## Crystals of space group Amm2, volume per atom, lattice parameter b, band gap and density

Below are volume per atom, lattice parameter b, band gap and density for 6 crystals of space group Amm2. The values were computed with PBEsol+D3(BJ), using GPAW.

| crystal | volume per atom (Å³) | b (Å) | band gap (eV) | density (g/cm³) |
|---|---|---|---|---|
| Al2In2SbP3 | 24.10 | 8.146 | 0.7 | 4.3 |
| Al4SbAsP2 | 22.49 | 7.987 | 0.3 | 3.4 |
| Ga4SbAsP2 | 22.44 | 7.977 | 0.2 | 5.0 |
| Al2Ga2AsP3 | 20.63 | 7.765 | 1.2 | 3.6 |
| Al4AsP3 | 20.61 | 7.755 | 1.1 | 2.8 |
| Al4P3N | 17.16 | 7.346 | 0.0 | 2.6 |

Lattice parameter b ranges from 7.346 Å for Al4P3N to 8.146 Å for Al2In2SbP3. Lattice parameter b and volume per atom give the same order of the crystals throughout. The 3 crystals that contain antimony have a mean lattice parameter b of 8.037 Å, the others one of 7.622 Å.